For 7 crystals of space group C2/m that contain oxygen we calculated the band gap and net spin moment per atom with PBE in CP2K, and the results are gathered in the table below. The mean atomic mass is not a result of the calculations but follows directly from the chemical formula.

```
crystal    mean atomic mass (u)  band gap (eV)  net moment per atom (μB)
Ca2Mn3O8                   28.7           1.25                     0.692
HfRuSn2O6                  61.3           0.00                     0.196
CaMnO2                     31.8           1.50                     0.000
KCr2FeO8                   27.2           0.64                     0.417
Cr2AuRuO4                  58.3           0.00                     0.759
MnH4Cl2O2                  18.0           2.26                     0.556
MnCr2AuO4                  52.5           0.00                     1.258
```

Crystals with a larger band gap mostly have a lower mean atomic mass, although the trend is not strict. The tendency does not hold for CaMnO2 and KCr2FeO8. Although the band gap of CaMnO2 is larger (1.50 eV against 0.64 eV), its mean atomic mass is higher than that of KCr2FeO8 (31.8 u against 27.2 u). For the 3 crystals that contain chromium, the band gap averages 0.21 eV, whereas the other crystals come to 1.25 eV on average.